Calculated transverse speed of sound, density and Young's modulus are given for 8 crystals of space group Cm that contain carbon, using PET-OMat-S as implemented in UPET.

```
crystal,transverse speed of sound (km/s),density (g/cm³),Young's modulus (GPa)
Si3Ge2Pb3C4,2.02,6.878,75.0
Si7Ge8C,3.61,4.021,128.0
Zr2Hf2CN3,3.79,10.149,362.9
TiSiC2,4.43,3.489,181.9
Si6Ge3Sn2C,3.19,4.105,104.8
Si7GeSnC3,3.90,3.782,146.6
Zr7HfC5N3,4.64,7.544,393.0
VSi5SnC5,5.11,4.227,270.6
```

The data show a tendency for transverse speed of sound to be higher where Young's modulus is higher. This does not hold for Zr2Hf2CN3 and TiSiC2: Zr2Hf2CN3 has the higher Young's modulus (362.9 GPa against 181.9 GPa), but its transverse speed of sound is lower (3.79 km/s against 4.43 km/s).